This screening covered 13 nitrogen vacancies in crystals that contain nitrogen. Their maximum shift of a host atom, outward shift of the neighbours and defect formation energy were computed with PBE in the unnamed plane-wave code and are collected in the table.

| crystal | crystal structure | defect | max. shift of a host atom (Å) | mean outward shift of neighbours (Å) | defect formation energy (eV) |
|---|---|---|---|---|---|
| Ta2Nb3N5 | P-6m2 | N vacancy (site 3 of 3), cell of 39 atoms | 0.022 | 0.01 | 4.35 |
| ScAl3Ga2N6 | C2/m | N vacancy (site 2 of 2), cell of 35 atoms | 0.203 | -0.02 | 3.66 |
| AlGa2N3 | Cm | N vacancy (site 3 of 6), cell of 35 atoms | 0.086 | -0.07 | 3.53 |
| InAlN2 | P3m1 | N vacancy (next to 3 Al and 1 In), +1.5% biaxial strain in the (0001) plane, cell of 35 atoms | 0.362 | 0.12 | 3.26 |
| Zr2Hf2N3 | R3m | N vacancy (next to 6 Zr), −0.8% biaxial strain in the (0001) plane, cell of 27 atoms | 0.066 | 0.03 | 3.19 |
| AlN | – | N vacancy, sheet, cell of 31 atoms | 0.055 | -0.05 | 3.13 |
| Zr2CN | P4/mmm | N vacancy (site 2 of 2), cell of 47 atoms | 0.083 | 0.07 | 3.03 |
| Hf4CN2 | I-4m2 | N vacancy (site 1 of 2), cell of 34 atoms | 0.064 | 0.06 | 2.97 |
| ScGaN2 | P-4m2 | N vacancy, cell of 31 atoms | 0.134 | -0.06 | 2.76 |
| AlGaInN3 | Cm | N vacancy (next to 1 Al, 1 Ga and 2 In), cell of 35 atoms | 0.277 | -0.02 | 2.32 |
| TaMoN2 | P-3m1 | N vacancy (site 2 of 2), cell of 31 atoms | 0.054 | 0.03 | 2.31 |
| Y2Sc2InN5 | C2/m | N vacancy (next to 2 In, 1 Sc and 3 Y), cell of 29 atoms | 0.132 | 0.05 | 2.17 |
| HfMoN2 | P-6m2 | N vacancy, cell of 35 atoms | 0.150 | 0.00 | 0.44 |

Across the table, the defect formation energy does not follow the outward shift of the neighbours in any obvious way.